Here we report the elastic constant C33, shear modulus and density for 13 crystals of three elements, all calculated with PET-OMat-S+D3(BJ) using UPET.

```
crystal             C33 (GPa)  shear modulus (GPa)  density (g/cm³)
ScGaCl6 (R3)               22                 8.74             2.77
CaLiSb (P4/nmm)            54                30.55             3.94
Zn3TeS2 (P3m1)            122                27.23             4.83
TiPbBr6 (R3)               20                 6.19             4.77
GaIn3S4 (P3m1)             35                15.68             4.51
Hf5Se2S8 (P-3m1)           49                28.34             6.56
Cd2AsBr (R3m)              32                 8.36             5.10
K5Sr2As3 (I4/mmm)          31                11.79             2.84
Li2TiF6 (P4_2/mnm)        104                32.21             3.03
Al4As3P (R3m)             150                40.95             3.41
YPS4 (I-4)                 34                16.65             3.08
Ga5CuS8 (P-42m)            74                33.28             3.93
Ga5InAs6 (P3m1)           138                34.27             5.29
```

TiPbBr6 shows the lowest elastic constant C33 (20 GPa), while Al4As3P shows the highest (150 GPa). The shear modulus and the elastic constant C33 tend to rise together: a higher shear modulus usually comes with a higher elastic constant C33. CaLiSb and Zn3TeS2 run against this tendency: CaLiSb has the higher shear modulus (30.55 GPa against 27.23 GPa), yet its elastic constant C33 is lower (54 GPa against 122 GPa).